The table lists the mean nearest-neighbour distance, maximum zone-centre phonon frequency without LO shift and minimum optical phonon frequency of 7 crystals of space group Pmmm, calculated with PET-OMAD-S in UPET.

```
crystal    mean nearest-neighbour distance (Å)  max. phonon at Γ, no LO shift (cm⁻¹)  min. optical phonon at Γ (cm⁻¹)
Zr3HfSi4                                  2.72                                   346                           −59.11
Cd3Ni3Au2                                 2.70                                   206                            60.96
Hf2TaVSi4                                 2.57                                   381                           −81.58
Nb7MoN8                                   2.17                                   610                          −314.60
YVB4                                      1.97                                   934                           245.65
ZrMoO4F2                                  1.92                                   897                          −302.47
MoSnO4F2                                  1.90                                   926                          −185.83
```

Compared pair by pair, the crystal whose mean nearest-neighbour distance is larger usually has the lower maximum zone-centre phonon frequency without LO shift. Zr3HfSi4 and Cd3Ni3Au2 run counter to this tendency. The mean nearest-neighbour distance of Zr3HfSi4 (2.72 Å) exceeds that of Cd3Ni3Au2 (2.70 Å), whereas the maximum zone-centre phonon frequency without LO shift of Zr3HfSi4 (346 cm⁻¹) is higher than that of Cd3Ni3Au2 (206 cm⁻¹). Zr3HfSi4 has the largest mean nearest-neighbour distance in the table, 2.72 Å, and MoSnO4F2 has the smallest mean nearest-neighbour distance, 1.90 Å. The table lists imaginary phonon frequencies as negative numbers. Where one appears, the structure is not stable in this form.